This page collects calculated values of distance to the site's neighbours, maximum gap near the Fermi level and change in volume per atom for 19 point defects in crystals that contain carbon. All calculations were carried out in the unnamed plane-wave code with PBEsol.

| crystal | crystal structure | defect | mean distance to neighbours (Å) | max. gap near the Fermi level (eV) | change in volume (%) |
|---|---|---|---|---|---|
| Y2C3N6 | C2/m | 8.33% As | 1.794 | 1.94 | 24.1 |
| MnCN2 | R-3m | As-doped, cell of 32 atoms | 1.727 | 0.25 | 5.0 |
| CuBC4N4 | P-43m | As-doped, cell of 40 atoms | 1.649 | 2.70 | 3.5 |
| MgCN2 | R-3m | Sb-doped, cell of 64 atoms | 2.479 | 2.44 | 3.0 |
| Al4CO4 | Cmc2_1 | 6.25% Pb | 2.268 | 1.79 | 2.4 |
| Si4GeSnC4 | I-4 | Pb-doped, cell of 40 atoms | 2.437 | 0.62 | 1.7 |
| SiC | R3m | 3.57% Sb | 2.054 | 1.58 | 1.6 |
| Si2CO6 | C2 | 16.7% B | 1.452 | 6.04 | 1.2 |
| B3PC6N2 | P1 | O-doped, cell of 48 atoms | 1.744 | 0.66 | 1.0 |
| VGaC2 | Cm | 10% W | 1.971 | 0.38 | 0.8 |
| CaC2 | C2/m | Si-doped, cell of 72 atoms | 1.693 | 0.77 | 0.6 |
| HfSiC2 | Cmc2_1 | Ga-doped, +1.5% biaxial strain in the (10-10) plane, cell of 32 atoms | 2.095 | 0.96 | 0.5 |
| C | diamond | 3.12% N | 1.588 | 3.44 | 0.5 |
| Si3SnC4 | P3m1 | Sb-doped, −1.5% biaxial strain in the (0001) plane, cell of 32 atoms | 2.084 | 0.76 | 0.3 |
| TiSiC2 | R3m | 6.25% N | 1.947 | 1.14 | -0.6 |
| Si4SnC5 | R3m | P-doped, cell of 40 atoms | 1.848 | 0.96 | -0.6 |
| SiC2N4 | Pn-3m | 12.5% Sn | 2.001 | 3.22 | -2.0 |
| CdCN2 | R-3m | Al-doped, cell of 32 atoms | 2.041 | 1.67 | -3.0 |
| SnC | P6_3mc | 25% V, +0.8% biaxial strain in the (0001) plane | 2.056 | 0.45 | -5.2 |

In this set of crystals, the distance to the site's neighbours shows no clear dependence on the maximum gap near the Fermi level. Among the crystals listed, Si2CO6 with 16.7% B has the largest maximum gap near the Fermi level, at 6.04 eV, while As-doped MnCN2 has the smallest, at 0.25 eV.